**A table of density of states near the Fermi level and volume per atom for crystals that contain yttrium**

The 6 crystals that contain yttrium in the table were treated with rMS-RPBEl in VASP, and their density of states near the Fermi level and volume per atom are given as calculated.

| crystal | structure | DOS within 0.2 eV of the Fermi level (states/eV per atom) | volume per atom (Å³) |
|---|---|---|---|
| YBi | CsCl type | 1.03 | 29.40 |
| YSb | CsCl type | 0.80 | 27.44 |
| YAs | CsCl type | 0.47 | 23.01 |
| Y3InN | Pm-3m | 0.40 | 22.50 |
| YP | CsCl type | 0.37 | 21.20 |
| YInCu2 | Heusler | 0.34 | 18.10 |

Every crystal holds the same rank in density of states near the Fermi level as in volume per atom. The smallest volume per atom, 18.10 Å³, belongs to YInCu2, and the largest, 29.40 Å³, to YBi.